### Calculated volume per atom, lattice parameter c and elastic constant C44 of crystals with the rutile structure

We calculated the volume per atom, lattice parameter c and elastic constant C44 of 9 crystals with the rutile structure with PET-OMat-S in UPET. The table collects the results.

```
crystal  volume per atom (Å³)  c (Å)  C44 (GPa)
ZrO2                    13.08   3.27      91.19
HfO2                    12.70   3.22     103.46
SnO2                    12.63   3.24      85.83
NbO2                    12.28   2.95      81.61
TiO2                    10.70   2.97     116.44
RuO2                    10.62   3.14     115.85
MgH2                    10.22   3.02      33.94
GeO2                     9.76   2.90     133.71
SiO2                     8.05   2.69     228.84
```

The crystals with a larger volume per atom mostly also have a larger lattice parameter c. NbO2 runs against this tendency: its volume per atom is larger than that of RuO2 (12.28 Å³ vs. 10.62 Å³), but its lattice parameter c is smaller (2.95 Å vs. 3.14 Å).